# Crystals that contain cadmium: mean nearest-neighbour distance and density of states near the Fermi level

For 17 crystals that contain cadmium, the mean nearest-neighbour distance and density of states near the Fermi level given below were obtained from PBEsol calculations carried out in the unnamed plane-wave code.

\begin{tabular}{lrr}
\hline
crystal & mean nearest-neighbour distance (Å) & DOS within 0.2 eV of the Fermi level (states/eV per atom) \\
\hline
SrCd (CsCl type) & 3.4437 & 0.70 \\
Ac4CdHgGe2 (R-3m) & 3.3756 & 0.97 \\
CdSnTe2 (R-3m) & 3.0450 & 0.27 \\
MgCd (CsCl type) & 2.9906 & 0.34 \\
ZrAlCd2 (Heusler) & 2.9415 & 0.92 \\
SrCdSi (P-6m2) & 2.8559 & 0.43 \\
CdAg5Ge2 (Pmm2) & 2.8379 & 0.27 \\
Cd3SnTe2S2 (P4/mmm) & 2.8288 & 0.19 \\
CsCd4As3 (R-3m) & 2.7880 & 0.05 \\
Cd4Ni (I4/mmm) & 2.6099 & 0.47 \\
AlCd2Cu5 (I4/mmm) & 2.5472 & 0.24 \\
Cd2SO (P4/mmm) & 2.5010 & 0.01 \\
SrCd3O4 (Pm-3m) & 2.4004 & 0.14 \\
ZnCd2SnO4 (P3m1) & 2.1239 & 0.13 \\
HfIn2CdO6 (P-6m2) & 2.0720 & 0.11 \\
CdCu2SiSeO3 (Cm) & 1.8997 & 0.17 \\
CdGeN2 (R-3m) & 1.8671 & 0.18 \\
\hline
\end{tabular}

Ac4CdHgGe2 and Cd2SO mark the two ends of the density of states near the Fermi level range, at 0.97 states/eV per atom and 0.01 states/eV per atom respectively. A higher density of states near the Fermi level is, for most entries, accompanied by a larger mean nearest-neighbour distance. This does not apply to every pair. CdGeN2 has a higher density of states near the Fermi level than CsCd4As3 (0.18 states/eV per atom and 0.05 states/eV per atom) and nevertheless a smaller mean nearest-neighbour distance (1.8671 Å and 2.7880 Å). The 5 crystals that contain oxygen have a mean density of states near the Fermi level of 0.11 states/eV per atom, compared with 0.42 states/eV per atom for the others.